Calculated values of density and minimum optical phonon frequency are given for 8 crystals of three elements. All calculations were carried out in GPAW at the WC level.

```json
[
  {"crystal": "ZrCoAs", "structure": "half-Heusler", "density (g/cm³)": 7.753, "min. optical phonon at Γ (cm⁻¹)": 222.85},
  {"crystal": "LiAl2Pt", "structure": "Heusler", "density (g/cm³)": 7.632, "min. optical phonon at Γ (cm⁻¹)": 192.13},
  {"crystal": "ScInO3", "structure": "P3m1", "density (g/cm³)": 5.928, "min. optical phonon at Γ (cm⁻¹)": 135.09},
  {"crystal": "InB3P4", "structure": "P-43m", "density (g/cm³)": 3.845, "min. optical phonon at Γ (cm⁻¹)": 130.14},
  {"crystal": "BaSnO3", "structure": "cubic perovskite", "density (g/cm³)": 7.202, "min. optical phonon at Γ (cm⁻¹)": 127.38},
  {"crystal": "ScInN2", "structure": "P3m1", "density (g/cm³)": 5.302, "min. optical phonon at Γ (cm⁻¹)": 121.82},
  {"crystal": "Al3Sb2As", "structure": "I-4m2", "density (g/cm³)": 4.101, "min. optical phonon at Γ (cm⁻¹)": 59.55},
  {"crystal": "CaGa2P2", "structure": "P6_3/mmc", "density (g/cm³)": 3.840, "min. optical phonon at Γ (cm⁻¹)": 55.30}
]
```

- When the crystals are compared in pairs, the one with the higher minimum optical phonon frequency usually also has the higher density.
- A counterexample is InB3P4, whose minimum optical phonon frequency (130.14 cm⁻¹) is higher than that of ScInN2 (121.82 cm⁻¹) but whose density (3.845 g/cm³) is lower than the value for ScInN2 (5.302 g/cm³).
- Of the crystals listed, ZrCoAs has the highest density, 7.753 g/cm³, and CaGa2P2 has the lowest density, 3.840 g/cm³.